### Minimum direct gap and ionisation energy across films that contain nitrogen

The table lists the minimum direct gap and ionisation energy of 10 films that contain nitrogen, calculated with LAK in VASP 6.6.1. The structures were relaxed beforehand with PBE, a different method.

<table>
<tr><th>crystal</th><th>crystal structure</th><th>film</th><th>minimum direct gap (eV)</th><th>ionisation energy (eV)</th></tr>
<tr><td>ScN(001)</td><td>rock salt</td><td>18.0 Å</td><td>0.5</td><td>3.9</td></tr>
<tr><td>Lu2YSc3In3N9(010)</td><td>–</td><td>7 Å, Lu at the surface</td><td>1.9</td><td>4.3</td></tr>
<tr><td>Ga3In2N5(110)</td><td>–</td><td>8 Å, In at the surface</td><td>0.4</td><td>4.8</td></tr>
<tr><td>B2PN(11-20)</td><td>R3m</td><td>7.3 Å</td><td>1.4</td><td>5.3</td></tr>
<tr><td>InAlN2(100)</td><td>Pna2_1</td><td>14.4 Å</td><td>1.6</td><td>5.4</td></tr>
<tr><td>InN(11-20)</td><td>wurtzite</td><td>9.0 Å</td><td>0.7</td><td>5.6</td></tr>
<tr><td>AlB3N4(11-20)</td><td>P3m1</td><td>6.8 Å</td><td>2.6</td><td>5.6</td></tr>
<tr><td>AlB2N3(100)</td><td>Imm2</td><td>4.1 Å</td><td>1.9</td><td>5.7</td></tr>
<tr><td>MgSiN2(010)</td><td>Pna2_1</td><td>16.2 Å</td><td>3.7</td><td>5.7</td></tr>
<tr><td>NbNO(110)</td><td>I4_1md</td><td>9.7 Å</td><td>2.1</td><td>6.6</td></tr>
</table>

The minimum direct gap ranges from 0.4 eV for Ga3In2N5(110) to 3.7 eV for MgSiN2(010). Ionisation energy and minimum direct gap mostly rise together: a higher ionisation energy usually means a larger minimum direct gap. InN(11-20) and Lu2YSc3In3N9(010) are an exception. With 5.6 eV against 4.3 eV, InN(11-20) has the higher ionisation energy, yet its minimum direct gap of 0.7 eV is smaller than the 1.9 eV of Lu2YSc3In3N9(010). Likewise, AlB2N3(100) has a higher ionisation energy than AlB3N4(11-20) (5.7 eV against 5.6 eV), yet its minimum direct gap is smaller, at 1.9 eV against 2.6 eV. Crystals that contain indium (4 in the table) average 1.1 eV in minimum direct gap, the rest 2.0 eV.